This memo covers 7 films that contain platinum. For each, work function and density of states near the Fermi level were calculated with PBE+rVV10L, using VASP 6.6.1. Before these calculations, the structures were relaxed with PBEsol.

| crystal | crystal structure | film | work function (eV) | DOS within 0.2 eV of the Fermi level (states/eV per atom) |
|---|---|---|---|---|
| Ni4PtSi5(001) | – | 14 Å, Pt at the surface | 4.720 | 0.33 |
| PtTeS(11-20) | P3m1 | 9.6 Å | 5.028 | 0.42 |
| MnAl2Pt3(110) | – | 13 Å, Mn at the surface | 4.747 | 0.49 |
| NiPtGe2(010) | P2_1/m | 5.4 Å | 4.701 | 0.52 |
| PtSi(010) | Pnma | 3.6 Å | 5.089 | 0.61 |
| PtMo(001) | Pmma | 19.7 Å | 5.232 | 0.80 |
| Ni3PdPt2(100) | – | 8 Å, Pt at the surface | 5.470 | 1.47 |

The trend is positive. Crystals whose density of states near the Fermi level is higher usually show a larger work function. An exception: NiPtGe2(010) has a higher density of states near the Fermi level than PtTeS(11-20) (0.52 states/eV per atom, 0.42 states/eV per atom), but a smaller work function (4.701 eV, 5.028 eV). Ni3PdPt2(100) has the highest density of states near the Fermi level in the table, at 1.47 states/eV per atom. Ni4PtSi5(001) has the lowest, at 0.33 states/eV per atom.